PBE calculations in VASP 6.6.1 give the volume per atom and density shown below for 16 crystals of space group P-4m2. Mean atomic masses come directly from the formulas, not from the calculations.

| crystal | volume per atom (Å³) | mean atomic mass (u) | density (g/cm³) |
|---|---|---|---|
| Cd5HgTe6 | 36.39 | 127.35 | 5.8 |
| CdSiSb2 | 31.53 | 96.00 | 5.1 |
| Ca2Ge3N | 29.77 | 52.01 | 2.9 |
| BeSiSb2 | 25.37 | 70.15 | 4.6 |
| Ge2Sb3Se | 25.11 | 98.25 | 6.5 |
| Ga4As3P | 22.99 | 66.83 | 4.8 |
| Be2Se3 | 20.49 | 50.99 | 4.1 |
| GaB2As3 | 18.36 | 52.68 | 4.8 |
| Bi2TeO3 | 17.85 | 98.93 | 9.2 |
| InRu2 | 17.44 | 105.65 | 10.1 |
| ReP2 | 17.21 | 82.72 | 8.0 |
| Ga2PN | 15.86 | 46.11 | 4.8 |
| B2As3 | 14.20 | 49.28 | 5.8 |
| Zr2NbN3 | 13.50 | 52.90 | 6.5 |
| MgZn5O6 | 12.34 | 37.27 | 5.0 |
| CaCuH2 | 11.50 | 26.41 | 3.8 |

Of all entries, InRu2 has the highest density, at 10.1 g/cm³, and Ca2Ge3N the lowest, at 2.9 g/cm³. Where the mean atomic mass is higher, the density is usually higher too. This does not hold for BeSiSb2 and B2As3. Although BeSiSb2 has the higher mean atomic mass (70.15 u against 49.28 u), its density of 4.6 g/cm³ is lower than the 5.8 g/cm³ of B2As3. Although the atoms of BeSiSb2 are heavier, BeSiSb2 is the less dense of the two. Its volume per atom, 25.37 Å³, exceeds that of B2As3, 14.20 Å³, and this accounts for the difference. Ca2Ge3N and Zr2NbN3 have nearly the same mean atomic mass (52.01 u, 52.90 u) but clearly different densities (2.9 g/cm³, 6.5 g/cm³).